**Results for sheets that contain hafnium: mean nearest-neighbour distance, electron affinity and ionisation energy**

The table below lists the mean nearest-neighbour distance, electron affinity and ionisation energy of 10 sheets that contain hafnium, calculated with r2SCAN+D3(BJ) in GPAW 26.7.0.

| crystal | form | mean nearest-neighbour distance (Å) | electron affinity (eV) | ionisation energy (eV) |
|---|---|---|---|---|
| Hf2SeS3 | 2 layers | 2.560 | 5.11 | 6.35 |
| Hf2Se3S | single layer | 2.605 | 5.00 | 6.03 |
| ZrHfS4 | 2 layers | 2.546 | 5.26 | 6.73 |
| HfSe2 | single layer | 2.670 | 4.92 | 5.90 |
| HfSnS4 | 2 layers | 2.545 | 6.28 | 6.93 |
| HfTeSe | 5 layers | 2.739 | 4.82 | 4.92 |
| Hf3Te2Se2S2 | 2 layers | 2.634 | 4.95 | 4.99 |
| Hf3SeS5 | 2 layers | 2.555 | 5.09 | 6.53 |
| HfS2 | 2 layers | 2.542 | 5.12 | 6.70 |
| Zr2Hf3S10 | single layer | 2.548 | 5.20 | 6.75 |

On the whole, the ionisation energy rises with the electron affinity: where the electron affinity is larger, the ionisation energy is mostly higher too. Not every pair fits. Take Hf2SeS3 (electron affinity 5.11 eV, ionisation energy 6.35 eV) and Hf3SeS5 (electron affinity 5.09 eV, ionisation energy 6.53 eV): Hf2SeS3 has the larger electron affinity, yet its ionisation energy is lower. Among the crystals in the table, 6 contain selenium. Their mean ionisation energy is 5.79 eV, compared with 6.78 eV for all others. Of all crystals in the table, HfSnS4 has the highest ionisation energy (6.93 eV), and HfTeSe has the lowest ionisation energy (4.92 eV).